For 9 crystals of space group R3, the minimum direct gaps given below were computed with VASP at the mBJ level. Structural relaxation preceded the present calculations and was carried out with PBEsol. The mean atomic mass listed in the table is derived from the composition rather than from the calculations.

\begin{tabular}{lrr}
\hline
crystal & mean atomic mass (u) & minimum direct gap (eV) \\
\hline
ScAl2BiO6 & 40.39 & 3.852 \\
Li2NbAsO6 & 27.77 & 4.229 \\
Sc2GaInO6 & 37.04 & 5.837 \\
YGa2InO6 & 43.92 & 4.615 \\
AlFe2BiO6 & 44.36 & 1.922 \\
Li2NbPO6 & 23.38 & 4.463 \\
Mg2ZrTiO6 & 28.37 & 4.364 \\
ScAl2InO6 & 30.97 & 5.501 \\
Li2NbSbO6 & 32.45 & 4.260 \\
\hline
\end{tabular}

The largest minimum direct gap in the table, 5.837 eV, belongs to Sc2GaInO6, and the smallest, 1.922 eV, to AlFe2BiO6. A comparison of the minimum direct gap with the mean atomic mass yields no discernible pattern across this set. Substitution down a single group, as in Li2NbPO6 4.463 eV, Li2NbAsO6 4.229 eV, Li2NbSbO6 4.260 eV, affects the minimum direct gap in a non-monotonic manner.